**Films that contain sulfur and their electron affinity and band gap**

The table below covers 7 films that contain sulfur. The electron affinity and band gap in it were calculated with PBEsol, using GPAW. One thing to keep in mind: the structures were relaxed beforehand with a different method, PBE.

```
crystal            crystal structure    film  electron affinity (eV)  band gap (eV)
Zn3Be3Se2S4(010)                  Cm  11.2 Å                    3.31          2.879
Be2Cd2TeS3(11-20)               P3m1   9.8 Å                    3.78          1.362
Zn4TeSe2S(11-20)                P3m1  10.2 Å                    3.87          1.566
BeCd2Se2S(010)                  Imm2   6.1 Å                    3.93          1.359
Zn2SeS(010)                   Pmc2_1  13.7 Å                    4.15          1.607
Cd2HgSeS2(11-20)                P3m1   8.5 Å                    4.65          1.162
TeS3(111)                      Im-3m   9.6 Å                    5.24          0.164
```

Among these crystals, TeS3(111) has the largest electron affinity, 5.24 eV, while Zn3Be3Se2S4(010) has the smallest, 3.31 eV. If you sort by electron affinity, the band gap mostly goes down, so a larger electron affinity tends to come with a smaller band gap. Not every crystal fits, though. Zn2SeS(010) has an electron affinity of 4.15 eV against 3.78 eV for Be2Cd2TeS3(11-20), but its band gap, at 1.607 eV, is larger than the 1.362 eV of Be2Cd2TeS3(11-20).